## Band gap, surface energy and ionisation energy for a set of films with (11-20) faces

Below are 12 films with (11-20) faces with their band gap, surface energy and ionisation energy. The values come from PBE calculations run in SIESTA 5.4.2.

```
crystal           crystal structure    film  band gap (eV)  surface energy (J/m²)  ionisation energy (eV)
MgSnTeC(11-20)                  R3m   5.8 Å            0.3                  0.186                   4.338
K3BrCl2(11-20)                P-6m2   8.9 Å            4.5                  0.269                   5.538
ZnHg2SeS2(11-20)               P3m1   6.2 Å            1.5                  0.287                   5.478
Ga2AsN(11-20)                  P3m1   5.4 Å            0.5                  0.333                   4.986
GaP(11-20)                 wurtzite   5.8 Å            1.2                  0.713                   5.591
SrAl2Si2(11-20)               P-3m1   8.4 Å            0.5                  0.828                   3.372
Al5As2P3(11-20)                 R3m   7.9 Å            1.3                  0.842                   5.411
ZnSiN2(11-20)                  P3m1   7.7 Å            1.1                  1.163                   5.153
Al2InN3(11-20)                 P3m1   9.8 Å            1.2                  1.573                   5.112
YScInN3(11-20)                 P3m1   8.4 Å            0.8                  2.074                   3.299
AlN(11-20)                 wurtzite   7.8 Å            2.8                  2.436                   5.616
BN(11-20)                  wurtzite  12.8 Å            4.1                  2.487                   6.752
```

In most pairs of crystals, the one with the higher ionisation energy also has the larger band gap. MgSnTeC(11-20) and YScInN3(11-20) go against this. Although MgSnTeC(11-20) has the higher ionisation energy of the two (4.338 eV and 3.299 eV), its band gap of 0.3 eV is smaller than the 0.8 eV of YScInN3(11-20). Among these crystals, BN(11-20) has the highest ionisation energy (6.752 eV) and YScInN3(11-20) the lowest ionisation energy (3.299 eV).